**Germanium-doped crystals that contain oxygen: change in volume per atom and distance to the site's neighbours**

Take 7 germanium-doped crystals that contain oxygen. Their change in volume per atom and distance to the site's neighbours were worked out with SevenNet-0+D3(BJ) in SevenNet, and that is what the table shows.

| crystal | crystal structure | defect | change in volume (%) | mean distance to neighbours (Å) |
|---|---|---|---|---|
| HfSiO4 | I4_1/amd | Ge-doped, cell of 36 atoms | 3.94 | 2.2098 |
| Al5HO8 | P6_3mc | Ge-doped, cell of 28 atoms | 1.89 | 1.9568 |
| ScAl2InO6 | P-3m1 | Ge-doped, cell of 30 atoms | 1.58 | 1.8932 |
| SiO2 | Fddd | Ge-doped, cell of 36 atoms | 1.45 | 1.7356 |
| Y2Si2O7 | P2_1/m | Ge-doped, cell of 44 atoms | 0.87 | 1.7586 |
| CsAlO2 | Fd-3m | Ge-doped, cell of 32 atoms | 0.41 | 1.7635 |
| Sr3As2O8 | R-3m | Ge-doped, cell of 26 atoms | 0.24 | 1.7597 |

The change in volume per atom and the distance to the site's neighbours go the same way on the whole, in that the larger the one, the larger the other, as a rule rather than without fail. An exception is Ge-doped SiO2: its change in volume per atom is larger than that of Ge-doped CsAlO2 (1.45 % against 0.41 %), yet its distance to the site's neighbours is smaller (1.7356 Å against 1.7635 Å).